# Computed net spin moment per atom and ionisation energy for films that contain oxygen

PBEsol calculations performed in VASP provide the net spin moment per atom and ionisation energy of the 6 films that contain oxygen collected here.

| crystal | crystal structure | film | net moment per atom (μB) | ionisation energy (eV) |
|---|---|---|---|---|
| V2CuO6(100) | P-1 | 6.9 Å | 0.1 | 6.74 |
| MgVO3(110) | Cmcm | 4.7 Å | 0.2 | 4.65 |
| NbVO4(110) | I4_1md | 4.7 Å | 0.3 | 5.09 |
| La2FeS2O2(010) | C2/m | 5.8 Å | 0.5 | 2.28 |
| LuCrO3(100) | Pnma | 8.2 Å | 0.6 | 4.04 |
| CaFeSO(11-20) | P6_3mc | 3.7 Å | 1.0 | 3.99 |

Net spin moment per atom and ionisation energy are negatively correlated in this set: crystals whose net spin moment per atom is larger mostly have a lower ionisation energy. NbVO4(110) and MgVO3(110) run counter to this tendency. With 0.3 μB, NbVO4(110) has a larger net spin moment per atom than MgVO3(110) with 0.2 μB, but a higher ionisation energy: 5.09 eV compared with 4.65 eV.